The table below gives the formation energy and volume per atom of 9 crystals that contain zinc, calculated with PBEsol in GPAW 26.7.0.

```
crystal     structure  formation energy (eV/atom)  volume per atom (Å³)
ZnSnSbAs   I2_12_12_1                       −0.06                27.832
ZnCd3S4            Cm                       −0.67                23.172
Zn2CdS3          Imm2                       −0.76                20.854
Lu6ZnInC2      P4/mmm                       −0.44                20.718
ZnSe2            Pa-3                       −0.34                20.213
Zn4SeS3          P3m1                       −0.78                19.953
NaZnAs         P4/nmm                       −0.40                19.916
Zn2C             Pnnm                        0.63                12.196
Zn3O4           Fd-3m                       −1.04                10.553
```

At 0.63 eV/atom, the formation energy of Zn2C exceeds that of every other entry, and at −1.04 eV/atom, the formation energy of Zn3O4 is below all the rest. In this table the formation energy and the volume per atom vary without any obvious connection to one another. A mean formation energy of −0.74 eV/atom is found for the 3 crystals that contain sulfur, and one of −0.28 eV/atom for those that do not.